### Values of Fermi velocity, density of states near the Fermi level and formation energy for crystals of space group P-3m1

This table lists the Fermi velocity, density of states near the Fermi level and formation energy of 6 crystals of space group P-3m1, calculated with PBE in CP2K.

```
crystal	mean Fermi velocity (×10⁵ m/s)	DOS within 0.2 eV of the Fermi level (states/eV per atom)	formation energy (eV/atom)
ZrTiN2	3.630	0.422	-1.4585
Ta2Nb	3.763	1.321	-0.0030
TaMoC2	3.788	0.586	-0.1304
ZnPtSe2	5.099	0.515	-0.1797
MnPtTe2	5.829	0.562	-0.2459
NbMo2	7.390	0.556	-0.0844
```

Among these, Ta2Nb has the highest formation energy (−0.0030 eV/atom) and ZrTiN2 has the lowest formation energy (−1.4585 eV/atom). There is a general tendency here: the density of states near the Fermi level is mostly higher where the formation energy is higher. ZnPtSe2 doesn't follow this tendency: its formation energy is higher than that of MnPtTe2 (−0.1797 eV/atom against −0.2459 eV/atom), yet its density of states near the Fermi level is lower (0.515 states/eV per atom against 0.562 states/eV per atom).